We calculated the formation energy and Fermi velocity of 9 crystals of three elements with PBEsol. The calculations were run in VASP 6.6.1, and the results are collected in the table below.

| crystal | structure | formation energy (eV/atom) | mean Fermi velocity (×10⁵ m/s) |
|---|---|---|---|
| NiReAs | half-Heusler | 0.67 | 1.9 |
| HfTiGe | R3m | -0.20 | 2.3 |
| NbCrC2 | P4/mmm | -0.16 | 3.2 |
| Ti2CuPt | P4mm | -0.49 | 3.5 |
| TiSnSe | P3m1 | -0.61 | 4.1 |
| ZrMoC2 | P-6m2 | -0.47 | 4.4 |
| HfGaPd2 | Heusler | -0.76 | 4.5 |
| HfGaAu2 | Heusler | -0.44 | 8.0 |
| LiGa2Pd | Heusler | -0.55 | 10.7 |

The formation energy ranges from -0.76 eV/atom for HfGaPd2 to 0.67 eV/atom for NiReAs. As a rule, crystals with a higher formation energy have a lower Fermi velocity, though the tendency is not strict. Compare HfGaAu2 with TiSnSe: the formation energy of HfGaAu2 is higher (-0.44 eV/atom against -0.61 eV/atom), while its Fermi velocity is higher (8.0 ×10⁵ m/s against 4.1 ×10⁵ m/s). This runs against the tendency. Averaged over the 3 crystals that contain gallium, the formation energy is -0.58 eV/atom, compared with -0.21 eV/atom for the rest.